The table lists longitudinal speed of sound, bulk modulus, volume per atom and Debye temperature for 9 crystals that contain mercury. All values were calculated with Stillinger-Weber in LAMMPS 22 Jul 2025.

```
crystal              longitudinal speed of sound (km/s)  bulk modulus (GPa)  volume per atom (Å³)  elastic Debye temperature (K)
Zn3HgSeS3 (R3m)                                   4.897                  86                 21.92                         292.89
Cd5Hg3SeS7 (P3m1)                                 4.201                  62                 25.29                         264.07
Cd5HgSe4S2 (P3m1)                                 4.069                  56                 26.78                         255.71
Cd3HgSe3S (R3m)                                   3.917                  55                 27.05                         241.99
CdHgSeS (I-4m2)                                   3.790                  58                 26.41                         229.12
Cd3HgTe2SeS (Cm)                                  3.542                  48                 29.93                         204.24
ZnHg3Te2S2 (Cm)                                   3.421                  61                 27.59                         180.60
Hg2SeS (Cm)                                       3.312                  59                 26.58                         182.74
Cd2Hg3Te3Se2 (Imm2)                               3.127                  46                 31.35                         169.71
```

The bulk modulus of Zn3HgSeS3 is 86 GPa, the highest here. The bulk modulus of Cd2Hg3Te3Se2 is 46 GPa, the lowest here. The bulk modulus mostly runs against the volume per atom. A larger volume per atom tends to mean a lower bulk modulus.

An example that breaks the trend is ZnHg3Te2S2, whose volume per atom of 27.59 Å³ is larger than the 26.78 Å³ of Cd5HgSe4S2, but whose bulk modulus of 61 GPa is higher than the 56 GPa of Cd5HgSe4S2. The 6 crystals that contain cadmium have a mean bulk modulus of 54 GPa. The others have a mean bulk modulus of 69 GPa.